For 7 crystals that contain mercury, the densities of states near the Fermi level were calculated with PBE, using PySCF, and are given in the following table. The crystal structures had previously been relaxed with PBEsol. The column of mean atomic masses does not derive from the calculations. It follows from the composition given by the formula.

| crystal | mean atomic mass (u) | DOS within 0.2 eV of the Fermi level (states/eV per atom) |
|---|---|---|
| Hg2TeSe (P4/mmm) | 151.94 | 0.53 |
| HgGeBi2 (P3m1) | 172.79 | 0.48 |
| HgSiBi2 (P3m1) | 161.66 | 0.50 |
| HgRu2Si (P4/mmm) | 107.70 | 1.06 |
| K2HgAs (P6_3/mmc) | 88.43 | 0.69 |
| HgPbBi2 (P3m1) | 206.44 | 0.30 |
| Ti2HgSn (Pmmm) | 103.76 | 0.79 |

With respect to the density of states near the Fermi level, the extremes are HgRu2Si at 1.06 states/eV per atom and HgPbBi2 at 0.30 states/eV per atom. The mean atomic mass and the density of states near the Fermi level tend to move in opposite directions across the table. An exception is HgRu2Si compared with K2HgAs. Although HgRu2Si has the higher mean atomic mass, 107.70 u against 88.43 u, its density of states near the Fermi level of 1.06 states/eV per atom is higher than the 0.69 states/eV per atom of K2HgAs.